The surface energy, electron affinity and band gap reported here for 17 films that contain nitrogen are calculated values. I obtained them with PBEsol, as implemented in Quantum ESPRESSO, and list them in the table.

```
crystal,crystal structure,film,surface energy (J/m²),electron affinity (eV),band gap (eV)
Sc3Ga2N5(001),C2/m,19.7 Å,1.9,4.221,1.07
Sc3AlInN5(010),Cm,4.5 Å,1.1,2.296,1.79
YSc2N3(110),I4/mmm,4.6 Å,1.1,2.681,0.28
Li4NCl(11-20),R-3m,5.4 Å,0.6,1.621,1.40
Al2GaB3N6(10-10),P31m,12.8 Å,0.9,2.470,2.44
MgSnN2(11-20),R3m,3.4 Å,1.2,4.234,1.19
Sc2Al2InN5(100),C2/m,13.2 Å,2.9,3.604,0.40
InAlN2(11-20),R3m,8.3 Å,1.6,4.360,0.83
YIn2N3(010),Immm,4.8 Å,0.9,3.597,0.51
YScN2(110),P4/mmm,9.4 Å,1.0,3.168,0.00
Al2GaP2N(11-20),P3m1,7.3 Å,0.6,4.259,1.37
Y2ScInN4(11-20),R3m,6.7 Å,2.0,2.507,1.12
BN(110),zinc blende,19.1 Å,3.2,4.288,2.46
La2Si3N4O3(100),P-42_1m,7.8 Å,2.2,2.175,1.72
AlGa5N6(10-10),P31m,9.5 Å,1.9,3.923,2.06
GaAlN2(100),Pca2_1,13.6 Å,2.0,3.505,2.24
AlBPN(11-20),P3m1,4.7 Å,1.5,4.052,1.39
```

In this table I find no clear relation between the band gap and the surface energy. The calculated band gap is smallest for YScN2(110), with 0.00 eV, and largest for BN(110), with 2.46 eV.